Data for gold-doped crystals: calculated substitution energy and maximum gap near the Fermi level

Listed here are 9 gold-doped crystals with their substitution energy and maximum gap near the Fermi level. These are calculated values, obtained with r2SCAN+rVV10 in the unnamed plane-wave code, not measurements.

```
crystal     crystal structure                      defect  substitution energy (eV)  max. gap near the Fermi level (eV)
BaSi2                    Pnma  Au-doped, cell of 48 atoms                     0.954                               0.330
ZnCu2SiTe4              I-42m  Au-doped, cell of 32 atoms                     1.001                               0.409
Sb2S3                    Pnma  Au-doped, cell of 40 atoms                     1.873                               0.565
WO3                    P4/ncc  Au-doped, cell of 32 atoms                    12.988                               0.775
Bi2SeO2                I4/mmm  Au-doped, cell of 25 atoms                     2.545                               0.782
BiFeO3                    R3c  Au-doped, cell of 40 atoms                     5.290                               1.220
MnNiHO3                Cmc2_1  Au-doped, cell of 24 atoms                     5.124                               1.322
ZnS                       R3m  Au-doped, cell of 30 atoms                     3.129                               2.139
Si2N2O                 Cmc2_1  Au-doped, cell of 40 atoms                    10.586                               3.521
```

As a rule, crystals with a higher substitution energy also have a larger maximum gap near the Fermi level, though the tendency is not strict. Compare Au-doped WO3 with Au-doped ZnS: the substitution energy of Au-doped WO3 is higher (12.988 eV against 3.129 eV), while its maximum gap near the Fermi level is smaller (0.775 eV against 2.139 eV). This runs against the tendency. Averaged over the 5 crystals that contain oxygen, the substitution energy is 7.307 eV, compared with 1.739 eV for the rest. The defects are neutral, and their energies are for atoms exchanged with the pure elements.